**Crystals of three elements: shear modulus and density**

We ran rev-vdW-DF2 in Quantum ESPRESSO 7.5 on 8 crystals of three elements. What came out is the shear modulus and density you see in the table.

```
crystal          shear modulus (GPa)  density (g/cm³)
AlBN2 (Cm)                      95.5             3.00
MoTeSe (P-6m2)                  32.2             7.29
Ge2TeS (R3m)                    24.8             5.33
Sb2TeSe2 (C2/m)                 21.6             6.03
LaTeCl (P6_3mc)                 16.6             5.01
MgPbO2 (P4mm)                   14.4             6.15
InGeTe3 (P-31m)                 14.2             5.94
PbIBr (P3m1)                     6.8             5.92
```

Sort by the density and look at the shear modulus. It jumps around. No clear relation. For the density, the two ends are MoTeSe at 7.29 g/cm³ and AlBN2 at 3.00 g/cm³.